The table lists the mean nearest-neighbour distance and minimum optical phonon frequency of 15 crystals that contain gallium, calculated with PBE+D3 in CP2K.

```
crystal     structure  mean nearest-neighbour distance (Å)  min. optical phonon at Γ (cm⁻¹)
AlGaBi2         P-4m2                                 2.77                           -95.05
Ga2BiN3          Imm2                                 2.03                            74.40
GaSb         wurtzite                                 2.68                            76.50
AlGaInSb3          Cm                                 2.71                            45.84
GaInTe2         P-6m2                                 2.70                            30.34
AlGaIn2Se6         R3                                 2.59                            47.17
AlGa2BiAs2      I-4m2                                 2.54                            75.55
GaIn3N4         P-43m                                 2.07                           105.07
GaInAsN          P3m1                                 2.16                            54.08
GaInS2            R3m                                 2.45                            75.94
GaIn2Sb3         Imm2                                 2.74                           -26.65
Ga3In2As4P        R3m                                 2.48                            37.71
GaBPN           P-6m2                                 1.85                            99.13
Ga4SbAs2P       P-42m                                 2.46                            86.42
GaInSe2         P-6m2                                 2.57                           -41.58
```

No crystal in the table exceeds the minimum optical phonon frequency of GaIn3N4 (105.07 cm⁻¹), and none falls below that of AlGaBi2 (-95.05 cm⁻¹). A larger mean nearest-neighbour distance mostly goes with a lower minimum optical phonon frequency. A counterexample is GaSb, whose mean nearest-neighbour distance of 2.68 Å is larger than the 2.16 Å of GaInAsN, while its minimum optical phonon frequency, 76.50 cm⁻¹, is higher than the 54.08 cm⁻¹ found for GaInAsN. Among the crystals, 4 contain nitrogen. Their mean minimum optical phonon frequency is 83.17 cm⁻¹, that of the others 28.38 cm⁻¹. Although the mean nearest-neighbour distance of AlGaIn2Se6 (2.59 Å) is close to that of GaInSe2 (2.57 Å), their minimum optical phonon frequency differs clearly: 47.17 cm⁻¹ against -41.58 cm⁻¹. In the table below, negative frequencies denote imaginary modes, which show that the structure is not stable in this form. Such calculations leave open whether each crystal here can actually be made, and a few are known only on paper.